Calculations with CP2K at the LDA level yielded the formation energy, minimum direct gap, minimum optical phonon frequency and maximum zone-centre phonon frequency without LO shift reported below for 8 crystals that contain germanium.

| crystal | structure | formation energy (eV/atom) | minimum direct gap (eV) | min. optical phonon at Γ (cm⁻¹) | max. phonon at Γ, no LO shift (cm⁻¹) |
|---|---|---|---|---|---|
| Sc4GeTe7 | P-3m1 | -1.049 | 0.89 | 17.2 | 256.25 |
| Sc2Ge2Se5 | P-3m1 | -1.034 | 0.67 | 43.6 | 286.72 |
| GePbAsP | R3m | 0.099 | 0.68 | 45.4 | 412.90 |
| SiGe4 | I-4m2 | 0.010 | 0.34 | 67.3 | 405.71 |
| SiGe3 | R3m | 0.012 | 0.54 | 70.8 | 402.09 |
| SiGe | P-6m2 | 0.028 | 0.66 | 72.0 | 473.66 |
| SiGe7 | P-43m | 0.005 | 0.58 | 77.9 | 388.10 |
| Si5Ge | I-4m2 | 0.007 | 0.56 | 114.1 | 506.13 |

Across the table, the maximum zone-centre phonon frequency without LO shift generally follows the formation energy: where the formation energy is higher, the maximum zone-centre phonon frequency without LO shift is usually higher too. This trend does not hold for every pair, however. Of GePbAsP and Si5Ge, GePbAsP has the higher formation energy (0.099 eV/atom against 0.007 eV/atom), yet its maximum zone-centre phonon frequency without LO shift (412.90 cm⁻¹) is lower than that of Si5Ge (506.13 cm⁻¹). The formation energy ranges from -1.049 eV/atom for Sc4GeTe7 to 0.099 eV/atom for GePbAsP.